Calculated minimum direct gap and ionisation energy for films that contain oxygen

What follows is a table of 15 films that contain oxygen. The minimum direct gap and ionisation energy in it were calculated at the PBE level with VASP 6.6.1. The crystal structures were relaxed beforehand with PBEsol, not with the method used for these values.

```
crystal	crystal structure	film	minimum direct gap (eV)	ionisation energy (eV)
Cu2O(111)	Pn-3m	9.8 Å	0.55	4.8
SnSO(001)	P2_13	5.7 Å	0.58	6.0
HfSiO4(110)	F-43m	11.6 Å	0.84	5.5
Ge2N2O(010)	Cmc2_1	8.7 Å	1.69	6.6
Bi2O3(001)	Pccn	8.4 Å	1.79	6.4
AlInO3(010)	Cc	12.1 Å	2.18	6.5
ScZnAlO4(11-20)	R3m	4.9 Å	2.48	5.8
TiO2(001)	C2/m	18.8 Å	2.85	7.0
GeO2(101)	rutile	4.8 Å	3.49	8.9
La2ScAlO6(11-20)	R-3	5.6 Å	3.91	5.8
ZrSiO4(001)	I4_1/a	5.2 Å	4.24	7.4
ScPO4(110)	I4_1/amd	9.3 Å	4.29	7.8
TaAlO4(010)	Pbcn	5.6 Å	4.52	7.5
Al2O3(100)	C2/m	22.9 Å	4.55	6.8
BeO(110)	P4_2/mnm	8.2 Å	5.35	7.1
```

Of all the entries, Cu2O(111) has the lowest ionisation energy (4.8 eV), while GeO2(101) has the highest (8.9 eV). On the whole, ionisation energy and minimum direct gap rise together here. Where the ionisation energy is higher, the minimum direct gap is usually larger as well. For GeO2(101) and Al2O3(100), the ionisation energy is 8.9 eV and 6.8 eV, and the minimum direct gap is 3.49 eV and 4.55 eV. Here the crystal with the higher ionisation energy has the smaller minimum direct gap, against the tendency. Although TiO2(001) and BeO(110) nearly match in ionisation energy (7.0 eV, 7.1 eV), their minimum direct gap values of 2.85 eV and 5.35 eV are clearly apart.